**Calculated maximum zone-centre phonon frequency without LO shift, elastic constant C11 and formation energy of crystals of space group P3m1 that contain lead**

The maximum zone-centre phonon frequency without LO shift, elastic constant C11 and formation energy in this table belong to 15 crystals of space group P3m1 that contain lead and result from calculations with PET-OMAD-S in UPET. Unlike the other columns, the mean atomic mass comes from the chemical formula, not from a calculation.

| crystal | max. phonon at Γ, no LO shift (cm⁻¹) | C11 (GPa) | mean atomic mass (u) | formation energy (eV/atom) |
|---|---|---|---|---|
| GePbC | 684 | 136.1 | 97.3 | 0.88 |
| GeSnPbC | 592 | 107.3 | 102.6 | 0.75 |
| Si2SnPbC2 | 834 | 179.4 | 67.7 | 0.45 |
| Si3Ge3PbC | 711 | 139.8 | 65.2 | 0.32 |
| GeSnPb4 | 180 | 46.1 | 170.0 | 0.26 |
| Ge2SnPb | 210 | 70.5 | 117.8 | 0.16 |
| GeSn2Pb | 198 | 60.4 | 129.3 | 0.14 |
| Ge7Pb | 266 | 92.4 | 89.5 | 0.11 |
| Ge11Pb | 273 | 100.1 | 83.8 | 0.08 |
| HgPb2TeS2 | 211 | 58.2 | 134.5 | −0.27 |
| ZnPbTeSe | 202 | 57.1 | 119.8 | −0.31 |
| ZnPbSeS | 296 | 58.3 | 95.9 | −0.47 |
| BePbSeS | 456 | 73.4 | 81.8 | −0.49 |
| MgPbTeSe | 270 | 42.4 | 109.5 | −0.59 |
| MgPb2SeS2 | 268 | 87.0 | 97.0 | −0.79 |

You can see a tendency for the elastic constant C11 to be higher where the maximum zone-centre phonon frequency without LO shift is higher. MgPbTeSe does not fit this tendency: its maximum zone-centre phonon frequency without LO shift is higher than that of GeSn2Pb (270 cm⁻¹ against 198 cm⁻¹), yet its elastic constant C11 is lower, 42.4 GPa against 60.4 GPa.

You find a further exception in ZnPbSeS and Ge7Pb. Although ZnPbSeS has the higher maximum zone-centre phonon frequency without LO shift, 296 cm⁻¹ compared with 266 cm⁻¹ for Ge7Pb, its elastic constant C11 of 58.3 GPa is lower than the 92.4 GPa of Ge7Pb. Split the table into the 4 crystals that contain carbon and the rest. The mean elastic constant C11 is 140.7 GPa in the first group and 67.8 GPa in the second.